We calculated the band gap and effective hole mass of 14 crystals of space group Cm. The method was LDA, and the program was SIESTA 5.4.2. The atomic positions and cells had been relaxed with r2SCAN before these runs. The band gaps here come from LDA. They are usually smaller than measured ones. These calculations do not show whether all of these crystals can be made. Some of them exist only on paper.

```
crystal      band gap (eV)  hole mass (mₑ)
Si3Ge11               0.36             0.1
Al4Ga2Sb5As           0.42             0.1
MgCd4Te4S             0.76             0.2
Si7Ge                 0.47             0.2
Cd2SeS                0.71             0.3
B6P5N                 1.23             0.3
Zn2SeS                1.67             0.4
GaAlN2                3.10             0.6
Mg6Se5S               2.63             0.6
Mg2GeSnO4             1.74             0.7
MgZn2O3               1.58             0.8
Y2Al3BN6              2.01             1.1
Sc3InO6               3.36             2.5
Al2Ga2SiO8            3.34             3.5
```

In most cases, a crystal with a larger effective hole mass also has a larger band gap. This is a tendency, not a law. Compare MgZn2O3 and GaAlN2: effective hole mass 0.8 mₑ and 0.6 mₑ, band gap 1.58 eV and 3.10 eV. Here the crystal with the larger effective hole mass has the smaller band gap, against the trend. The mean effective hole mass is 1.9 mₑ for the 4 crystals that contain oxygen, and 0.4 mₑ for the rest.